Each row holds one of 8 crystals that contain titanium, with its electronic permittivity, birefringence and minimum direct gap as calculated by PBEsol in Quantum ESPRESSO 7.5.

| crystal | electronic relative permittivity | birefringence, extraordinary less ordinary index | minimum direct gap (eV) |
|---|---|---|---|
| TiZnO3 (R-3) | 5.87 | −0.2368 | 3.1 |
| CsTiTlF6 (P3m1) | 2.73 | −0.0858 | 4.2 |
| ZrTiPb2O6 (I4mm) | 6.85 | −0.0610 | 2.6 |
| TiNF (half-Heusler) | 10.67 | 0.0000 | 2.3 |
| Ba2TiSnO6 (Fm-3m) | 5.33 | 0.0000 | 3.0 |
| BaSrTi2O6 (Fm-3m) | 6.53 | 0.0000 | 1.8 |
| TiSi4GeN8 (F-43m) | 6.82 | 0.0000 | 3.1 |
| TiO2 (P6_3/mmc) | 3.19 | 0.0084 | 3.4 |

The minimum direct gap and the electronic permittivity tend to move in opposite directions: a larger minimum direct gap usually comes with a lower electronic permittivity. The tendency does not hold for ZrTiPb2O6 and BaSrTi2O6. Although ZrTiPb2O6 has a larger minimum direct gap (2.6 eV, against 1.8 eV for BaSrTi2O6), its electronic permittivity of 6.85 is higher than the 6.53 of BaSrTi2O6. The table's largest minimum direct gap belongs to CsTiTlF6 (4.2 eV), its smallest to BaSrTi2O6 (1.8 eV).